For 14 films that contain magnesium, the table gives the ionisation energy and band gap, as calculated with LDA in SIESTA 5.4.2. All structures were first relaxed with PBE.

| crystal | crystal structure | film | ionisation energy (eV) | band gap (eV) |
|---|---|---|---|---|
| MgAl2N2(11-20) | R-3m | 7.6 Å | 4.06 | 0.53 |
| BaMg2Sb2(10-11) | P-3m1 | 14.9 Å | 4.59 | 0.94 |
| MgO(110) | – | 14 Å, Mg at the surface | 4.69 | 2.11 |
| MgGeN2(100) | Pna2_1 | 11.1 Å | 4.93 | 1.24 |
| MgSnAs2(110) | I-42d | 6.5 Å | 5.24 | 0.49 |
| MgCd3HgTe5(100) | Imm2 | 9.4 Å | 5.44 | 1.30 |
| MgSiN2(110) | I-42d | 8.2 Å | 5.46 | 2.50 |
| MgCdTe2(11-20) | P3m1 | 7.0 Å | 5.75 | 2.17 |
| MgCd2Te3(11-20) | P3m1 | 4.7 Å | 5.81 | 2.33 |
| MgZnO2(11-20) | P3m1 | 4.9 Å | 5.82 | 2.22 |
| Mg3Se2S(11-20) | P3m1 | 6.2 Å | 6.00 | 2.59 |
| Mg4Te3Se(010) | Cm | 9.0 Å | 6.09 | 2.54 |
| MgZn4S5(11-20) | R3m | 7.8 Å | 6.28 | 2.82 |
| MgCO3(110) | Pnma | 9.4 Å | 6.62 | 3.57 |

The ionisation energy tends to be higher where the band gap is larger. Counterexample: BaMg2Sb2(10-11) and MgSnAs2(110). Band gap: 0.94 eV and 0.49 eV. Ionisation energy: 4.59 eV and 5.24 eV. So BaMg2Sb2(10-11) has the larger band gap and yet the lower ionisation energy.